We start from 13 crystals of space group F-43m. For each of them the table gives the elastic constant C12 and minimum optical phonon frequency, calculated at the PET-OMat-S level with UPET.

```
crystal   C12 (GPa)  min. optical phonon at Γ (cm⁻¹)
LiCdAuSn       54.0                               74
ErYCdHg        49.7                               57
CdAg2Pb        62.5                               55
CrCoIrPb      130.9                              128
YMgCdAu        60.4                               65
MnCoRhGe      155.1                              188
TiAlCoMo      140.8                              108
Cu2AgSn       100.6                               92
LaCeCu4        59.5                               80
RbNdMgHg       17.5                               42
TaW2Mo        179.5                              165
GdAgHgPt       80.1                               50
AlMo4Se8       50.6                               87
```

In most cases, the crystal with the higher minimum optical phonon frequency also has the higher elastic constant C12. Compare AlMo4Se8 with GdAgHgPt. Although AlMo4Se8 has the higher minimum optical phonon frequency of the two (87 cm⁻¹ against 50 cm⁻¹), its elastic constant C12 of 50.6 GPa is lower than the 80.1 GPa of GdAgHgPt. Averaged over the 3 crystals that contain cobalt, the elastic constant C12 is 142.3 GPa. For the remaining crystals the average is 71.4 GPa.